**Table of maximum gap near the Fermi level, change in volume per atom and distance to the site's neighbours for point defects in crystals that contain silicon**

I calculated the maximum gap near the Fermi level, change in volume per atom and distance to the site's neighbours of 10 point defects in crystals that contain silicon with r2SCAN in VASP, and the table below lists the results.

```
crystal     crystal structure                      defect  max. gap near the Fermi level (eV)  change in volume (%)  mean distance to neighbours (Å)
Si                    diamond   F-doped, cell of 32 atoms                               0.270                 -1.00                           2.5291
Si3N4                   I-43d                     3.12% O                               4.573                  0.38                           1.8202
SiO2                 P4_12_12                      25% Sb                               3.160                  9.51                           1.9711
TiSi3O8                  P2/m                     12.5% N                               1.393                  1.84                           1.8275
ThSiO4               I4_1/amd  La-doped, cell of 48 atoms                               5.606                  0.54                           2.4805
SiSn6O8                 F-43m  Pb-doped, cell of 30 atoms                               1.596                  0.56                           2.2309
Al2Ga2SiO8                 Cm                     6.25% N                               2.127                  1.14                           1.8652
TiSiO4                  F-43m                      25% Al                               4.498                  2.84                           1.7406
HfTi2Si3C6               P31m                     5.56% B                               0.728                  0.85                           2.0731
Sc2Si2O7                 C2/m  Sr-doped, cell of 33 atoms                               4.910                  3.40                           2.5266
```

I get the smallest maximum gap near the Fermi level for F-doped Si (0.270 eV) and the largest maximum gap near the Fermi level for La-doped ThSiO4 (5.606 eV). The change in volume per atom does not follow the maximum gap near the Fermi level in any obvious way here.